## Results for crystals of two elements: formation energy and density of states near the Fermi level

Listed below are 19 crystals of two elements together with their formation energy and density of states near the Fermi level. These values were obtained from AM05 calculations in VASP 6.6.1.

| crystal | formation energy (eV/atom) | DOS within 0.2 eV of the Fermi level (states/eV per atom) |
|---|---|---|
| Ni3Cu (Pmmm) | 0.0287 | 1.44 |
| CuPt3 (Pmmm) | −0.0538 | 1.33 |
| CrSi (CsCl type) | −0.1809 | 1.19 |
| TiAl (CsCl type) | −0.2779 | 1.16 |
| GaPt7 (Fm-3m) | −0.2294 | 1.12 |
| NiCu (Cmmm) | 0.0615 | 0.95 |
| AgPd (Pmmn) | −0.0257 | 0.58 |
| SiPb (I-4m2) | 0.5312 | 0.47 |
| Pd2Si (P6_3/mmc) | −0.6057 | 0.45 |
| SiGe2 (I4/mmm) | 0.3183 | 0.43 |
| In2Cu (I4/mcm) | −0.0233 | 0.37 |
| AlAu (R-3m) | −0.3022 | 0.34 |
| NiCu7 (Fm-3m) | −0.0034 | 0.33 |
| PtSi (wurtzite) | −0.3471 | 0.32 |
| CuAg2 (I4/mcm) | 0.1191 | 0.31 |
| TaSi2 (Fddd) | −0.5920 | 0.31 |
| LiCu (CsCl type) | 0.1121 | 0.30 |
| Ge3C (P3m1) | 0.5598 | 0.14 |
| Zn3P2 (Pn-3m) | 0.0124 | 0.12 |

Within this set of crystals, the density of states near the Fermi level shows no evident dependence on the formation energy. The highest density of states near the Fermi level in the table belongs to Ni3Cu (1.44 states/eV per atom). The lowest belongs to Zn3P2 (0.12 states/eV per atom).